A table of density and volume per atom for crystals that contain niobium

For 11 crystals that contain niobium, the density and volume per atom were calculated with MACE-MPA-0 in MACE 0.3.16, and the results are collected below. Unlike the other columns, the mean atomic mass is not calculated but taken from the chemical formula.

```
crystal            mean atomic mass (u)  density (g/cm³)  volume per atom (Å³)
HfNb2O6 (I4/mmm)                  51.14             7.89                 10.76
Zr2Ti2NbN5 (C2/m)                 44.11             6.68                 10.97
NbCrC (P4/nmm)                    52.30             7.37                 11.78
NaNbN2 (R-3m)                     35.98             4.83                 12.36
Lu3NbO7 (Cmcm)                    66.35             8.66                 12.72
Na2TaNbO6 (Cm)                    41.58             5.36                 12.88
Ta3Nb2VN3 (Cm)                    91.29            11.48                 13.20
NbW2Si6 (C222)                    69.90             8.44                 13.76
Sr3HfNb2O9 (Cmmm)                 51.41             6.17                 13.83
NbSnPb2O6 (Pmm2)                  72.20             7.44                 16.11
TaNbTl6O8 (Amm2)                 101.76             7.49                 22.56
```

On the whole, the mean atomic mass is higher where the volume per atom is larger, although the rule is not strict. Not every pair fits, however. Compared with HfNb2O6, NaNbN2 has the larger volume per atom, 12.36 Å³ against 10.76 Å³, and still its mean atomic mass of 35.98 u is lower than the 51.14 u of HfNb2O6. Among these crystals, HfNb2O6 has the smallest volume per atom, 10.76 Å³, and TaNbTl6O8 the largest, 22.56 Å³. Averaged over the 3 crystals that contain tantalum, the volume per atom comes to 16.21 Å³. For the remaining crystals the mean is 12.79 Å³.

Calculations of this kind do not tell us whether all of these crystals can actually be made, and some of them exist only on paper.